The table lists the minimum direct gap and electron affinity of 8 films with (0001) faces. All values come from calculations with WC in Quantum ESPRESSO 7.5. The calculations use crystal structures relaxed beforehand with another method, PBE.

| crystal | crystal structure | film | minimum direct gap (eV) | electron affinity (eV) |
|---|---|---|---|---|
| In2Rh4S9(0001) | – | 8 Å, In at the surface | 1.0 | 4.369 |
| Lu2SO2(0001) | – | 12 Å, S at the surface | 2.4 | 4.979 |
| Si3N4(0001) | P6_3/m | 7.3 Å | 1.8 | 3.948 |
| Lu2SeO2(0001) | – | 12 Å, Se at the surface | 1.3 | 4.985 |
| Al2Rh4S9(0001) | – | 8 Å, Al at the surface | 1.2 | 5.279 |
| Lu2O3(0001) | – | 12 Å, O at the surface | 3.9 | 2.827 |
| HfC(0001) | P6_3/mmc | 9.3 Å | 0.5 | 3.614 |
| Rh2S3(0001) | – | 8 Å, Rh at the surface | 0.5 | 4.971 |

The electron affinity ranges from 2.827 eV for Lu2O3(0001) to 5.279 eV for Al2Rh4S9(0001). Knowing the minimum direct gap of a crystal here says little about its electron affinity. The mean electron affinity is 4.899 eV for the 4 crystals that contain sulfur and 3.844 eV for all other entries.